For 8 crystals with the zinc-blende structure, the elastic constant C44, lattice parameter a and elastic constant C12 are given in the following table. The values were obtained from calculations with PBEsol in VASP.

```
crystal  C44 (GPa)  a (Å)  C12 (GPa)
BeO         212.59  3.803      154.2
ZnO          63.58  4.559      132.7
NiSe         14.48  5.250       97.1
CuS          23.96  5.129       91.6
AgS           8.67  5.582       71.5
CuTe         11.63  5.792       63.5
AgTe          3.54  6.200       53.0
MgS          27.97  5.650       52.0
```

Of all crystals in the table, AgTe has the largest lattice parameter a, 6.200 Å, while BeO has the smallest lattice parameter a, 3.803 Å. In general, the lattice parameter a tends to be smaller where the elastic constant C12 is higher. This is a tendency, not a strict rule. The trend does not hold everywhere. Compared with CuS, NiSe has a higher elastic constant C12 (97.1 GPa against 91.6 GPa), but its lattice parameter a is larger (5.250 Å against 5.129 Å).